For 12 crystals of 5 elements, the band gap, volume per atom and formation energy were calculated with HSE06, using VASP. The results are collected in the following table. The column with the mean atomic mass did not come from the calculations but from the formulas. Not all of these crystals were necessarily possible to make. The calculations did not decide this, and some existed only on paper.

| crystal | band gap (eV) | mean atomic mass (u) | volume per atom (Å³) | formation energy (eV/atom) |
|---|---|---|---|---|
| MgAg2SnTe3S (Cc) | 0.86 | 96.7 | 31.02 | -0.466 |
| ZnCuAgSnSe4 (P1) | 0.97 | 83.9 | 24.98 | -0.503 |
| Mg2Ge2SbAs2P (C2) | 1.46 | 62.1 | 25.38 | -0.294 |
| Zr2HfTiS6O2 (C2) | 1.60 | 52.8 | 22.16 | -1.807 |
| HfCd2Cu4SnS8 (Amm2) | 1.70 | 64.5 | 21.49 | -0.707 |
| Cu2GePbSe2S2 (C2) | 1.71 | 78.6 | 22.89 | -0.398 |
| MgCu2GeSe2S2 (C2) | 1.71 | 55.8 | 21.09 | -0.673 |
| MgZn2Al3Sb3Te3 (Cm) | 2.18 | 82.0 | 29.91 | -0.497 |
| CaMgInAgSe4 (I-4) | 2.31 | 75.4 | 29.43 | -1.109 |
| AlGaTeSeS (Cc) | 2.85 | 67.1 | 27.59 | -0.789 |
| BaScNbSnO6 (R3m) | 3.06 | 49.0 | 13.87 | -2.812 |
| BaSrScBiO6 (R3) | 3.76 | 57.5 | 14.23 | -2.514 |

In most cases, a crystal with a higher formation energy than another had a smaller band gap. One exception was MgZn2Al3Sb3Te3: its formation energy was higher than that of Zr2HfTiS6O2 (-0.497 eV/atom against -1.807 eV/atom), yet its band gap, 2.18 eV, was larger than the 1.60 eV of Zr2HfTiS6O2.